## Ionisation energy and electron affinity of sheets that contain selenium

For 11 sheets that contain selenium, the table gives the ionisation energy and electron affinity as obtained from LDA calculations carried out with GPAW. Before these calculations, the structures were relaxed with a different method, PBE+D3(BJ).

| crystal | form | ionisation energy (eV) | electron affinity (eV) |
|---|---|---|---|
| HfSe2 | 3 layers | 6.090 | 5.93 |
| GeSnSe4 | 2 layers | 5.726 | 5.65 |
| SnSe2 | 2 layers | 6.141 | 5.63 |
| TiPtSnSe6 | 3 layers | 5.607 | 5.20 |
| Y2Te2Se | single layer | 5.900 | 5.16 |
| In3Se2S | 2 layers | 5.801 | 4.78 |
| GaInSe2 | 3 layers | 5.399 | 4.64 |
| ZnSe | 4 layers | 5.868 | 4.34 |
| MoSe2 | 2 layers | 5.348 | 4.28 |
| MoTeSe | single layer | 5.223 | 4.05 |
| P2Se3 | 3 layers | 5.183 | 3.68 |

The electron affinity ranges from 3.68 eV for P2Se3 to 5.93 eV for HfSe2. On the whole, the electron affinity is larger where the ionisation energy is higher. Y2Te2Se and GeSnSe4 show that the rule can fail. The ionisation energy is higher for Y2Te2Se (5.900 eV) than for GeSnSe4 (5.726 eV), whereas the electron affinity is smaller for Y2Te2Se (5.16 eV) than for GeSnSe4 (5.65 eV). Among the entries, 3 crystals contain tin. Their electron affinity averages 5.49 eV, while the others average 4.61 eV.